Calculated change in volume per atom and substitution energy of cadmium-doped crystals

Calculated change in volume per atom and substitution energy are given below for 8 cadmium-doped crystals. All values were obtained with r2SCAN using VASP.

| crystal | crystal structure | defect | change in volume (%) | substitution energy (eV) |
|---|---|---|---|---|
| Sc2GaInO6 | R3 | Cd-doped, cell of 40 atoms | 2.4 | 4.0 |
| AlCuRu | half-Heusler | Cd-doped, cell of 24 atoms | 1.6 | 1.5 |
| In4AsP3 | R3m | Cd-doped, cell of 32 atoms | -0.2 | 1.1 |
| Al2GaSb3 | P3m1 | Cd-doped, cell of 24 atoms | 1.1 | 0.8 |
| GaInAsN | P3m1 | Cd-doped, cell of 36 atoms | 0.2 | 0.6 |
| InCuSe2 | I-42d | Cd-doped, cell of 32 atoms | -0.3 | 0.3 |
| LaAl2Ge2 | P-3m1 | Cd-doped, cell of 30 atoms | 1.1 | 0.1 |
| Cu2HgBr4 | I-42m | Cd-doped, cell of 35 atoms | -0.3 | -1.3 |

Crystals with a higher substitution energy generally have a larger change in volume per atom as well, though not without exception. The tendency does not hold for Cd-doped In4AsP3 and Cd-doped LaAl2Ge2. Although Cd-doped In4AsP3 has a higher substitution energy (1.1 eV, against 0.1 eV for Cd-doped LaAl2Ge2), its change in volume per atom of -0.2 % is smaller than the 1.1 % of Cd-doped LaAl2Ge2. Crystals that contain gallium, of which there are 3, have a mean substitution energy of 1.8 eV. The rest average 0.3 eV.